# Crystals that contain potassium: mean nearest-neighbour distance and density

Listed below are the mean nearest-neighbour distance and density of 15 crystals that contain potassium. All values were obtained from calculations with PET-MAD-S 1.6 in UPET 0.3.1.

```json
[
  {"crystal": "KLi", "structure": "CsCl type", "mean nearest-neighbour distance (Å)": 3.9068, "density (g/cm³)": 0.83},
  {"crystal": "K4P3", "structure": "Cmcm", "mean nearest-neighbour distance (Å)": 2.8399, "density (g/cm³)": 1.98},
  {"crystal": "K3VO4", "structure": "I-42m", "mean nearest-neighbour distance (Å)": 2.0643, "density (g/cm³)": 2.40},
  {"crystal": "KHF2", "structure": "I4/mcm", "mean nearest-neighbour distance (Å)": 1.5384, "density (g/cm³)": 2.44},
  {"crystal": "K2CO3", "structure": "P2_1/c", "mean nearest-neighbour distance (Å)": 1.7702, "density (g/cm³)": 2.47},
  {"crystal": "K4Br2O", "structure": "I4/mmm", "mean nearest-neighbour distance (Å)": 2.7911, "density (g/cm³)": 2.51},
  {"crystal": "KGaF4", "structure": "I-4m2", "mean nearest-neighbour distance (Å)": 1.9449, "density (g/cm³)": 3.26},
  {"crystal": "KBa6Sc", "structure": "P-6m2", "mean nearest-neighbour distance (Å)": 4.1939, "density (g/cm³)": 3.39},
  {"crystal": "K2Al2Sb2O7", "structure": "P-3m1", "mean nearest-neighbour distance (Å)": 1.9568, "density (g/cm³)": 3.66},
  {"crystal": "KZnAs", "structure": "P-6m2", "mean nearest-neighbour distance (Å)": 2.7983, "density (g/cm³)": 3.77},
  {"crystal": "K2NaBiF6", "structure": "P4/mmm", "mean nearest-neighbour distance (Å)": 2.3334, "density (g/cm³)": 3.83},
  {"crystal": "KSn2AsBr2", "structure": "P-6m2", "mean nearest-neighbour distance (Å)": 3.0839, "density (g/cm³)": 4.56},
  {"crystal": "KCdSb", "structure": "P4/nmm", "mean nearest-neighbour distance (Å)": 3.1753, "density (g/cm³)": 4.73},
  {"crystal": "KLaTi2O6", "structure": "Fm-3m", "mean nearest-neighbour distance (Å)": 2.1090, "density (g/cm³)": 5.19},
  {"crystal": "K2AuBi", "structure": "F-43m", "mean nearest-neighbour distance (Å)": 3.3462, "density (g/cm³)": 6.97}
]
```

No clear relation between the density and the mean nearest-neighbour distance is seen in this table. Of the crystals listed, KBa6Sc has the largest mean nearest-neighbour distance, at 4.1939 Å, and KHF2 the smallest, at 1.5384 Å.